VASP calculations with r2SCAN gave the band gap on the k-point mesh and maximum atomic spin moment of the 9 crystals of four elements tabulated below. The crystal structures were relaxed beforehand with PBE+U. A gap below 0.1 eV counts as zero. Unlike the other columns, the mean atomic mass comes from the formula alone.

\begin{tabular}{lrrr}
\hline
crystal & mean atomic mass (u) & gap on the k-point mesh (eV) & max. spin moment of an atom (μB) \\
\hline
ScZn3CrO6 (R3m) & 35 & 0.0 & 2.90 \\
MgCoMo2O8 (C2/m) & 34 & 1.6 & 2.70 \\
NbFeCuO4 (P4\_322) & 39 & 0.6 & 3.60 \\
Li3TiFe3O8 (R-3m) & 24 & 1.0 & 4.10 \\
MnZnTe3O8 (C2) & 49 & 2.2 & 4.53 \\
LiTiVO4 (C2/m) & 24 & 0.1 & 1.77 \\
ZnFe8Ni3O16 (Pmm2) & 34 & 0.8 & 4.09 \\
Cs2Mn3GeF12 (R-3m) & 41 & 1.9 & 4.61 \\
LiV2CuO6 (C2/c) & 27 & 0.6 & 0.00 \\
\hline
\end{tabular}

The largest maximum atomic spin moment belongs to Cs2Mn3GeF12 (4.61 μB), the smallest maximum atomic spin moment to LiV2CuO6 (0.00 μB). Crystals with a larger maximum atomic spin moment mostly have a larger band gap on the k-point mesh. ScZn3CrO6 is an exception: its maximum atomic spin moment is larger than that of LiV2CuO6 (2.90 μB against 0.00 μB), yet its band gap on the k-point mesh is smaller (0.0 eV against 0.6 eV). NbFeCuO4 is also an exception: its maximum atomic spin moment is larger than that of MgCoMo2O8 (3.60 μB against 2.70 μB), yet its band gap on the k-point mesh, 0.6 eV, is smaller than the 1.6 eV of MgCoMo2O8. The 3 crystals that contain lithium have a mean maximum atomic spin moment of 1.96 μB, the others one of 3.74 μB.